# Fermi velocity and density of states near the Fermi level for crystals that contain zinc

This table holds Fermi velocity and density of states near the Fermi level of 6 crystals that contain zinc. None of it is measured. I calculated everything with r2SCAN in VASP 6.6.1.

```
crystal,mean Fermi velocity (×10⁵ m/s),DOS within 0.2 eV of the Fermi level (states/eV per atom)
ZnN (zinc blende),4.7,0.75
ThZn2 (P6/mmm),3.5,1.02
Zr2Zn (I4/mmm),3.3,0.94
ZnAl (Fd-3m),13.6,0.34
TiZn2Co (Heusler),3.6,0.54
ZnCuS2 (P3m1),3.9,0.47
```

The density of states near the Fermi level is highest for ThZn2, with 1.02 states/eV per atom, and lowest for ZnAl, with 0.34 states/eV per atom. Crystals with a higher density of states near the Fermi level mostly have a lower Fermi velocity. One exception: ZnN has a higher density of states near the Fermi level than TiZn2Co, 0.75 states/eV per atom against 0.54 states/eV per atom, but its Fermi velocity is higher, 4.7 ×10⁵ m/s against 3.6 ×10⁵ m/s.